We now look at 9 point defects in crystals that contain barium. Their maximum shift of a host atom and defect formation energy, as given below, come from PBEsol calculations carried out in the unnamed plane-wave code.

| crystal | crystal structure | defect | max. shift of a host atom (Å) | defect formation energy (eV) |
|---|---|---|---|---|
| Ba2ZnAsN | P2_1/m | As interstitial, cell of 31 atoms | 1.713 | 1.44 |
| Ba2MgP2 | Ibam | Li interstitial, cell of 31 atoms | 0.339 | 0.29 |
| BaInBO3F2 | P-62c | In vacancy, cell of 47 atoms | 0.274 | 8.32 |
| BaTiO3 | P4mm | O vacancy (1-fold site), cell of 39 atoms | 0.246 | 5.34 |
| BaCuAs | P6_3/mmc | As-on-Cu antisite, cell of 24 atoms | 0.228 | -0.07 |
| BaMnO3 | cubic perovskite | Mn vacancy, cell of 39 atoms | 0.220 | 6.43 |
| BaAlGeF | P4/nmm | F vacancy, cell of 31 atoms | 0.189 | 5.29 |
| Ba2TaBiO6 | R-3 | Bi-on-Ta antisite, cell of 40 atoms | 0.160 | 7.13 |
| BaMn2As2 | I4/mmm | Mn vacancy, cell of 24 atoms | 0.113 | 1.16 |

For this set of crystals, the defect formation energy and the maximum shift of a host atom vary without any clear link between them.